## Calculated mean nearest-neighbour distance and density for crystals of space group P4/mmm

What you see in the table are the mean nearest-neighbour distance and density of 8 crystals of space group P4/mmm, calculated with LDA using SIESTA. The mean atomic mass is not a calculated result. It follows directly from the formula.

```
crystal	mean nearest-neighbour distance (Å)	mean atomic mass (u)	density (g/cm³)
BaCaSn2O6	2.1874	51	6.39
Ru4SiGe	2.4064	84	9.48
AlSnS2F	2.2852	46	4.59
CaMgF4	2.1861	23	3.47
Co2PtRuSi8	2.3216	53	6.45
Co2NiRuSi8	2.3073	42	5.35
Co2PdRuSi8	2.3169	46	5.59
Co3Pt2W5	2.5948	149	18.41
```

If you sort by density, the mean nearest-neighbour distance tends to climb along with it. It is a tendency, not a strict rule. One pair that breaks the pattern is BaCaSn2O6 and Co2NiRuSi8. The density of BaCaSn2O6 is 6.39 g/cm³ and that of Co2NiRuSi8 is 5.35 g/cm³, yet the mean nearest-neighbour distance of BaCaSn2O6, 2.1874 Å, is smaller than the 2.3073 Å of Co2NiRuSi8. The mean nearest-neighbour distance increases steadily in Co2NiRuSi8 2.3073 Å, Co2PdRuSi8 2.3169 Å, Co2PtRuSi8 2.3216 Å, where one element steps down its group in the periodic table.

With LDA, volumes usually come out slightly too small, so the densities come out slightly too high.